For 13 crystals that contain europium, maximum atomic spin moments were calculated with PBE using FLEUR MaX-R8.1 and are tabulated below. All calculations used structures relaxed earlier with PBEsol. The mean atomic mass is not calculated but follows from the formula.

| crystal | structure | mean atomic mass (u) | max. spin moment of an atom (μB) |
|---|---|---|---|
| EuCo3Ag2 | P6/mmm | 90.75 | 6.50 |
| EuPd2Si2 | I4/mmm | 84.19 | 6.58 |
| EuAl3Ru2 | P6/mmm | 72.51 | 6.64 |
| EuReBiSb | I4/mmm | 167.23 | 6.66 |
| Eu2Al3Ga | R-3m | 75.76 | 6.71 |
| EuAu5 | P6/mmm | 189.47 | 6.75 |
| EuAgAs | P6_3/mmc | 111.58 | 6.76 |
| EuAg2Au3 | P6/mmm | 159.77 | 6.77 |
| EuAg4Au | Cmmm | 130.07 | 6.78 |
| EuF2 | fluorite | 63.32 | 6.83 |
| Eu4Cl5F3 | P-43m | 70.17 | 6.83 |
| EuMg2Bi2 | P-3m1 | 123.71 | 6.84 |
| SrEu | Cmmm | 119.79 | 6.93 |

The maximum atomic spin moment ranges from 6.50 μB for EuCo3Ag2 to 6.93 μB for SrEu. The maximum atomic spin moment does not follow the mean atomic mass in any clear way here.